The table contains 15 crystals that contain titanium together with their maximum lasting d-shell moment, maximum instantaneous d-shell moment and quasiparticle mass enhancement, which were calculated with PBEsol+DMFT in w2dynamics. Before these calculations, all structures had been relaxed with r2SCAN+D3(BJ). The DMFT results are for the paramagnetic state at 600 K.

| crystal | max. lasting moment of a d shell (μB) | max. instantaneous moment of a d shell (μB) | mass enhancement |
|---|---|---|---|
| Zr2TiVS8 (P-3m1) | 0.930 | 1.90 | 1.85 |
| TiSe2 (Pa-3) | 0.199 | 1.49 | 1.24 |
| TiPtTe4 (P2/m) | 0.281 | 1.55 | 1.21 |
| TiS2 (Pa-3) | 0.083 | 1.44 | 1.15 |
| TiTe2 (CdI2 type) | 0.126 | 1.55 | 1.15 |
| TiNbSe (P4/nmm) | 0.080 | 1.74 | 1.14 |
| Ti4Te5S3 (Cm) | 0.118 | 1.55 | 1.14 |
| TiTeSe (P2_1/m) | 0.092 | 1.51 | 1.13 |
| TiTe2 (P6_3/mmc) | 0.107 | 1.52 | 1.13 |
| TiSe2 (R-3m) | 0.056 | 1.47 | 1.10 |
| TiSeS (P6_3mc) | 0.037 | 1.46 | 1.09 |
| Hf3TiTe8 (R-3m) | 0.188 | 1.53 | 1.09 |
| TiSe2 (R3m) | 0.077 | 1.47 | 1.09 |
| TiWSe2S2 (P3m1) | 0.062 | 1.48 | 1.08 |
| TiWS4 (Cm) | 0.107 | 1.51 | 1.04 |

I found that a larger maximum instantaneous d-shell moment usually went together with a larger maximum lasting d-shell moment. TiNbSe and TiSe2 (Pa-3) went against this. With 1.74 μB, TiNbSe had a larger maximum instantaneous d-shell moment than TiSe2 (Pa-3), which had 1.49 μB. Even so, the maximum lasting d-shell moment of TiNbSe, 0.080 μB, was smaller than that of TiSe2 (Pa-3), 0.199 μB.